# Calculated formation energy and volume per atom of crystals that contain boron

This section turns to 16 crystals that contain boron, whose formation energy and volume per atom were computed with PBEsol as implemented in GPAW 26.7.0 and are listed in the table that follows.

```
crystal,structure,formation energy (eV/atom),volume per atom (Å³)
AlInB2Sb4,P222,0.56,20.443
CdB,P6_3/mmc,0.56,14.652
HgGeB2C,Pmn2_1,0.52,14.483
NbGe2B,R3m,0.10,15.024
AlAuRu3B7,Pm,-0.04,10.095
W2Mo2BP,P2_1,-0.15,13.808
MnFe2PtB2,Cmm2,-0.19,9.759
YB12,Fm-3m,-0.26,7.975
LuB6,Pm-3m,-0.27,9.549
SrScB4C4,P4/m,-0.31,10.176
FeNiB2,Pmn2_1,-0.39,7.734
FeNiB2,P2_1/m,-0.40,7.739
Mn4AlGaB4,Cmmm,-0.43,8.973
Re3WB8,Imm2,-0.44,9.089
Cr2WB3,Amm2,-0.50,8.939
Ni6Si2B,P-62m,-0.54,10.004
```

In most cases, a crystal whose formation energy is higher than that of another also has the larger volume per atom of the two, though some pairs depart from this pattern. YB12 runs against this tendency: its formation energy of -0.26 eV/atom is higher than that of Ni6Si2B (-0.54 eV/atom), yet its volume per atom, 7.975 Å³, is smaller than the 10.004 Å³ found for Ni6Si2B. Likewise, MnFe2PtB2 has a higher formation energy than SrScB4C4, with -0.19 eV/atom as opposed to -0.31 eV/atom, but its volume per atom is smaller: 9.759 Å³ for MnFe2PtB2 and 10.176 Å³ for SrScB4C4. The mean volume per atom is 8.411 Å³ among the 3 crystals that contain iron and 11.785 Å³ among those that do not. Of all the crystals listed, AlInB2Sb4 shows the largest volume per atom (20.443 Å³), while the smallest volume per atom belongs to FeNiB2 (Pmn2_1) (7.734 Å³).